The table lists the distance to the site's neighbours, density of states near the Fermi level and change in volume per atom of 11 iridium-doped crystals, calculated with r2SCAN in the unnamed code.

```
crystal      crystal structure                      defect  mean distance to neighbours (Å)  DOS within 0.4 eV of the Fermi level (states/eV per atom)  change in volume (%)
Rh                         fcc  Ir-doped, cell of 27 atoms                             2.68                                                       1.34                   0.1
MnNi4Pd2Pt                P4mm  Ir-doped, cell of 32 atoms                             2.62                                                       0.91                  −0.2
Ru                         hcp  Ir-doped, cell of 36 atoms                             2.68                                                       0.76                   0.1
Os                         hcp  Ir-doped, cell of 36 atoms                             2.71                                                       0.56                   0.0
GaFeCo2                Heusler  Ir-doped, cell of 32 atoms                             2.53                                                       0.44                   1.6
Al6CoRh2Ru3               Cmmm  Ir-doped, cell of 48 atoms                             2.60                                                       0.43                   0.6
AuSn                 NiAs type  Ir-doped, cell of 32 atoms                             2.75                                                       0.39                  −1.8
FeCo2Si                Heusler  Ir-doped, cell of 32 atoms                             2.50                                                       0.39                   1.7
Ag3Pt               Cu3Au type  Ir-doped, cell of 32 atoms                             2.85                                                       0.38                  −0.2
Al                        Immm  Ir-doped, cell of 48 atoms                             2.75                                                       0.36                  −0.9
Al5Rh2                P6_3/mmc  Ir-doped, cell of 28 atoms                             2.53                                                       0.16                   0.4
```

No crystal in the table exceeds Ir-doped FeCo2Si in change in volume per atom, at 1.7 %, and none falls below Ir-doped AuSn, at −1.8 %. The distance to the site's neighbours broadly decreases as the change in volume per atom increases across the table. One departure from this trend concerns Ir-doped Rh and Ir-doped MnNi4Pd2Pt. Although the change in volume per atom of Ir-doped Rh is larger (0.1 % versus −0.2 %), its distance to the site's neighbours is larger (2.68 Å versus 2.62 Å).